This table summarizes calculated values of Poisson's ratio and bulk modulus for 10 crystals of space group Imm2. Each value comes from PET-MAD-S 1.6, as implemented in UPET 0.3.1.

```
crystal    Poisson's ratio  bulk modulus (GPa)
HfTi4CN4             0.238              246.46
BaGe6N8              0.245              122.63
TaNbAs2              0.254              155.12
Nb2GeSe              0.256              150.60
TaNbBi2              0.275              122.11
Al2In3P5             0.278               69.66
Sc8Te3Se5            0.280               77.82
TaNbSb2              0.302              119.10
ZnHg2Te3             0.332               41.96
Cd2HgSeS2            0.380               54.62
```

- In terms of bulk modulus, the table spans from ZnHg2Te3, at 41.96 GPa, up to HfTi4CN4, at 246.46 GPa.
- The Poisson's ratio and the bulk modulus broadly move in opposite directions: where the Poisson's ratio is higher, the bulk modulus is usually lower.
- An example of an exception is provided by TaNbSb2 and Al2In3P5. The Poisson's ratio is higher for TaNbSb2 (0.302) than for Al2In3P5 (0.278), but the bulk modulus is higher for TaNbSb2, at 119.10 GPa against 69.66 GPa.
- In the sequence TaNbAs2 155.12 GPa, TaNbSb2 119.10 GPa, TaNbBi2 122.11 GPa, where only one element changes down a group, the bulk modulus rises at some steps and falls at others.